Calculated lattice parameter b and lattice parameter c for crystals of space group P1

For 6 crystals of space group P1 I give here the lattice parameter b and lattice parameter c. The values come from my own calculations with PBE+U, run in SIESTA 5.4.2. Unlike the other columns, the mean atomic mass comes from the formula and not from any calculation.

\begin{tabular}{lrrr}
\hline
crystal & b (Å) & c (Å) & mean atomic mass (u) \\
\hline
ZrGe2S2O4 & 5.84 & 5.938 & 40.5 \\
NaLi3VInO6 & 5.84 & 5.926 & 25.5 \\
TiGe2S2O4 & 5.91 & 6.052 & 35.7 \\
Ge2SnS2O4 & 6.00 & 6.070 & 43.6 \\
Na3LiVInO6 & 6.32 & 6.326 & 28.1 \\
CrWMo2O12 & 7.29 & 7.483 & 38.7 \\
\hline
\end{tabular}

On the whole, the lattice parameter b is larger where the lattice parameter c is larger.